For 6 films with (010) faces, the band gap, ionisation energy and electron affinity were calculated with PBE using GPAW, and the results are given in the following table. Before these calculations, the structures had been relaxed using PBEsol.

```
crystal	crystal structure	film	band gap (eV)	ionisation energy (eV)	electron affinity (eV)
Hg2TeSe(010)	Pmc2_1	7.7 Å	0.51	4.8	4.32
SnS(010)	Pnma	6.0 Å	0.69	4.9	4.19
Hg2SeS(010)	Cm	8.5 Å	0.96	5.5	4.55
Sb4Te5Se(010)	C2/m	4.2 Å	1.17	4.5	3.36
TaAlO4(010)	Pbcn	11.3 Å	3.20	7.1	3.85
SrCl2(010)	Pnnm	13.3 Å	5.11	7.5	2.41
```

Crystals with a larger electron affinity tended to have a smaller band gap. This tendency did not hold for Hg2SeS(010) and Hg2TeSe(010). Although Hg2SeS(010) had the larger electron affinity (4.55 eV against 4.32 eV), its band gap of 0.96 eV was larger than the 0.51 eV of Hg2TeSe(010). The largest electron affinity in the table was that of Hg2SeS(010) (4.55 eV), and the smallest was that of SrCl2(010) (2.41 eV).